This brief records the density, formation energy and mean nearest-neighbour distance calculated for 10 crystals that contain rhenium. All values came from PBEsol calculations run in GPAW 26.7.0.

\begin{tabular}{lrrrr}
\hline
crystal & structure & density (g/cm³) & formation energy (eV/atom) & mean nearest-neighbour distance (Å) \\
\hline
CaReH9 & P6\_3/mmc & 4.5 & -0.281 & 1.7572 \\
Sr2ScReO6 & Fm-3m & 6.6 & -2.759 & 2.1221 \\
ScReC2 & P6\_3/mmc & 10.1 & -0.438 & 2.1667 \\
Y2Re4Si2BC & C2/m & 10.7 & -0.482 & 2.2148 \\
CoReGe2 & P2\_1 & 12.0 & -0.075 & 2.3922 \\
Ga3Re & P4\_2/mnm & 9.0 & -0.084 & 2.4953 \\
MnGa2Pt4Re & R-3m & 16.2 & -0.126 & 2.5968 \\
Cr3Re7 & P3m1 & 17.6 & 0.175 & 2.6003 \\
ZrHf3Re8 & P3m1 & 17.3 & -0.367 & 2.7242 \\
TaReW2 & F-43m & 19.3 & -0.135 & 2.7380 \\
\hline
\end{tabular}

The mean nearest-neighbour distance mostly rose with the density across the table. Against this, Y2Re4Si2BC had a higher density than Ga3Re (10.7 g/cm³ and 9.0 g/cm³), while its mean nearest-neighbour distance was smaller (2.2148 Å and 2.4953 Å). The largest mean nearest-neighbour distance in the table belonged to TaReW2 (2.7380 Å), the smallest to CaReH9 (1.7572 Å).